**Results for crystals of space group I2_12_12_1 that contain carbon: lattice parameter c and mean nearest-neighbour distance**

We calculate the lattice parameter c and mean nearest-neighbour distance of 8 crystals of space group I2_12_12_1 that contain carbon with PBEsol in VASP, and the table below gives the results.

\begin{tabular}{lrr}
\hline
crystal & c (Å) & mean nearest-neighbour distance (Å) \\
\hline
ZnGeSeC & 10.608 & 2.0987 \\
GeSn2C & 10.567 & 2.2453 \\
CdCO & 8.641 & 1.6779 \\
SiC & 8.946 & 1.7850 \\
MgZnC2N4 & 8.918 & 1.4246 \\
Si2GeC & 9.694 & 2.0560 \\
BeSnTeC & 11.549 & 2.1401 \\
SiGePbC & 10.656 & 2.1539 \\
\hline
\end{tabular}

We see lattice parameter c and mean nearest-neighbour distance move together in most rows: a crystal with a larger lattice parameter c usually has a larger mean nearest-neighbour distance. BeSnTeC and GeSn2C go against this tendency: BeSnTeC has the larger lattice parameter c (11.549 Å against 10.567 Å), yet its mean nearest-neighbour distance is smaller, 2.1401 Å against 2.2453 Å. The lattice parameter c of SiC is 8.946 Å and that of MgZnC2N4 is 8.918 Å, almost the same, yet the mean nearest-neighbour distance differs clearly, 1.7850 Å against 1.4246 Å.